**Crystals of space group I4_1md, elastic constant C12 and entropy at 298 K**

We calculated elastic constant C12 and entropy at 298 K for 7 crystals of space group I4_1md with PET-OMAD-S, running UPET 0.3.1. The values follow.

| crystal | C12 (GPa) | entropy at 298 K (J/(K·mol of atoms)) |
|---|---|---|
| NbN | 171.30 | 15.9 |
| TaAs | 157.25 | 30.8 |
| TaP | 168.82 | 25.2 |
| MoP | 197.94 | 22.2 |
| TaN | 180.07 | 19.0 |
| LaAlSi | 54.26 | 31.6 |
| NbAs | 147.63 | 28.6 |

- A higher entropy at 298 K tends to go with a lower elastic constant C12, with some exceptions.
- MoP and NbN go against this tendency. The entropy at 298 K of MoP is 22.2 J/(K·mol of atoms) and that of NbN is 15.9 J/(K·mol of atoms), but the elastic constant C12 of MoP, 197.94 GPa, is higher than that of NbN, 171.30 GPa.
- For TaN 180.07 GPa, TaP 168.82 GPa, TaAs 157.25 GPa, which differ only in one element from the same group, the elastic constant C12 falls steadily.